Work function and density of states near the Fermi level for films with (010) faces

The work function and density of states near the Fermi level given here for 17 films with (010) faces come from PBE calculations in PySCF. Before these calculations, each structure was relaxed with PBEsol.

```
crystal         crystal structure                     film  work function (eV)  DOS within 0.2 eV of the Fermi level (states/eV per atom)
LaSi(010)                    Pnma                    5.9 Å                3.04                                                      1.033
WMo(010)                     Cmmm                    8.9 Å                4.84                                                      0.798
Co3Te4Se2(010)                  –   9 Å, Se at the surface                4.92                                                      0.835
TaNbAsP(010)                 Imm2                    5.1 Å                4.52                                                      0.928
CoTe2(010)                      –   9 Å, Te at the surface                4.71                                                      0.648
TiGe2(010)                   Immm                    5.3 Å                4.04                                                      0.711
PtGe2(010)                      –  12 Å, Ge at the surface                4.35                                                      0.440
PtIr(010)                       –   8 Å, Ir at the surface                5.61                                                      1.356
HfTaSi(010)                  Ima2                    9.5 Å                3.49                                                      0.835
AuSe(010)                    C2/m                    5.6 Å                4.72                                                      0.402
AgPt2Ir(010)                    –   8 Å, Ag at the surface                4.88                                                      1.085
MoP2(010)                  Cmc2_1                   11.1 Å                4.92                                                      0.243
HfIn(010)                    Pnma                    8.2 Å                4.21                                                      1.032
NbWSi4(010)                P2_1/m                    4.6 Å                4.39                                                      0.765
NbW(010)                     Cmmm                    9.0 Å                4.59                                                      0.837
Pt2Ge3Pb(010)                   –  12 Å, Pb at the surface                4.03                                                      0.508
PdPtGe2(010)               Pmn2_1                   17.2 Å                4.45                                                      0.382
```

The work function and the density of states near the Fermi level show no clear relation in this table. Of the crystals, 3 contain silicon. Their mean work function is 3.64 eV, against 4.63 eV for the rest. WMo(010) and MoP2(010) have nearly the same work function (4.84 eV and 4.92 eV) but clearly different density of states near the Fermi level (0.798 states/eV per atom and 0.243 states/eV per atom). Of these crystals, PtIr(010) has the largest work function, at 5.61 eV, and LaSi(010) the smallest work function, at 3.04 eV.